Calculated defect formation energy and maximum shift of a host atom of antimony interstitials

Calculated values of defect formation energy and maximum shift of a host atom are given for 8 antimony interstitials. All calculations were carried out in SevenNet 0.13.0 at the SevenNet-l3i5 level.

| crystal | crystal structure | defect | defect formation energy (eV) | max. shift of a host atom (Å) |
|---|---|---|---|---|
| ScNiSb | half-Heusler | Sb interstitial, cell of 25 atoms | 4.040 | 0.170 |
| Ga2SbAs | R3m | Sb interstitial, cell of 29 atoms | 2.557 | 1.378 |
| AlSb | Cmc2_1 | Sb interstitial, +0.5% biaxial strain in the (11-20) plane, cell of 33 atoms | 2.450 | 1.532 |
| In5SbAs4 | R3m | Sb interstitial, cell of 31 atoms | 2.439 | 2.321 |
| Ga3Sb2As | Imm2 | Sb interstitial, cell of 31 atoms | 2.412 | 1.330 |
| In6SbAs4P | Cm | Sb interstitial, cell of 37 atoms | 2.126 | 1.419 |
| In3Sb2As | I-4m2 | Sb interstitial, cell of 31 atoms | 1.810 | 1.611 |
| K2ZrSb2S6 | P-3 | Sb interstitial, cell of 34 atoms | 1.234 | 0.217 |

When the crystals are ordered by maximum shift of a host atom, the values of the defect formation energy show no clear trend. The defect formation energy ranges from 1.234 eV for the Sb interstitial in K2ZrSb2S6 to 4.040 eV for the Sb interstitial in ScNiSb. The defects are neutral, and their energies are given for atoms exchanged with the pure elements.